## A look at the net spin moment per atom and mean nearest-neighbour distance of crystals of two elements

Using VASP 6.6.1 and PBEsol, I worked out the net spin moment per atom and mean nearest-neighbour distance of 13 crystals of two elements. The results are gathered in the table. I include the mean atomic mass for reference. It depends only on the formula.

\begin{tabular}{lrrrr}
\hline
crystal & structure & mean atomic mass (u) & net moment per atom (μB) & mean nearest-neighbour distance (Å) \\
\hline
FeN & rock salt & 34.9 & 0.0 & 2.0030 \\
Ti5Co11 & P4mm & 55.5 & 0.4 & 2.4511 \\
GdRu2 & cubic Laves & 119.8 & 0.0 & 2.7928 \\
FeMo2 & CdI2 type & 82.6 & 0.8 & 2.5755 \\
TmP & rock salt & 100.0 & 0.8 & 2.7668 \\
Be2Fe & P6\_3/mmc & 24.6 & 0.6 & 2.1550 \\
GdMn2 & cubic Laves & 89.0 & 0.8 & 2.6656 \\
Fe2Ni3 & R-3m & 57.6 & 1.4 & 2.4572 \\
CoRh & Cmcm & 80.9 & 1.1 & 2.4118 \\
MnS & wurtzite & 43.5 & 2.4 & 2.3966 \\
CoPd & Pmmn & 82.7 & 1.1 & 2.4991 \\
PrN & rock salt & 77.5 & 0.9 & 2.4876 \\
NdPt5 & P6/mmm & 186.6 & 0.5 & 2.7389 \\
\hline
\end{tabular}

Crystals with a larger mean nearest-neighbour distance mostly turn out to have a higher mean atomic mass as well. The tendency does not hold for Fe2Ni3 compared with CoRh. Although the mean nearest-neighbour distance of Fe2Ni3 is larger (2.4572 Å against 2.4118 Å), its mean atomic mass, 57.6 u, is lower than the 80.9 u of CoRh. GdRu2 has the largest mean nearest-neighbour distance here (2.7928 Å), while FeN sits at the other end with 2.0030 Å. I find TmP and NdPt5 close in mean nearest-neighbour distance (2.7668 Å and 2.7389 Å) but well apart in mean atomic mass (100.0 u and 186.6 u).